Calculated transverse speed of sound and Young's modulus for crystals of space group Pmm2 that contain arsenic

Using PET-OMat-S in UPET 0.3.1, we computed the transverse speed of sound and Young's modulus of 11 crystals of space group Pmm2 that contain arsenic. The table summarizes these results.

<table>
<tr><th>crystal</th><th>transverse speed of sound (km/s)</th><th>Young's modulus (GPa)</th></tr>
<tr><td>In4B4Sb5As3</td><td>1.79</td><td>50</td></tr>
<tr><td>In4SbAs3</td><td>2.07</td><td>59</td></tr>
<tr><td>Al4In4Sb5As3</td><td>2.30</td><td>64</td></tr>
<tr><td>AlGaSbAs</td><td>2.69</td><td>82</td></tr>
<tr><td>Ga4SbAs3</td><td>2.62</td><td>87</td></tr>
<tr><td>Al4SbAs3</td><td>3.12</td><td>92</td></tr>
<tr><td>Al6As4PN</td><td>3.47</td><td>105</td></tr>
<tr><td>Al3Ga3As2P4</td><td>3.53</td><td>111</td></tr>
<tr><td>Al4As3N</td><td>3.49</td><td>113</td></tr>
<tr><td>Nb4AsP3</td><td>3.86</td><td>253</td></tr>
<tr><td>B3AsP2</td><td>6.03</td><td>310</td></tr>
</table>

- We observe a positive trend between the Young's modulus and the transverse speed of sound. Exceptions may occur.
- Ga4SbAs3 and AlGaSbAs run against this trend. Ga4SbAs3 has the higher Young's modulus (87 GPa against 82 GPa). Yet its transverse speed of sound is lower (2.62 km/s against 2.69 km/s).
- B3AsP2 has the highest Young's modulus in the table, at 310 GPa. In4B4Sb5As3 has the lowest, at 50 GPa.
- Averaged over the 4 crystals that contain phosphorus, the Young's modulus is 195 GPa. The other crystals give a mean of 78 GPa.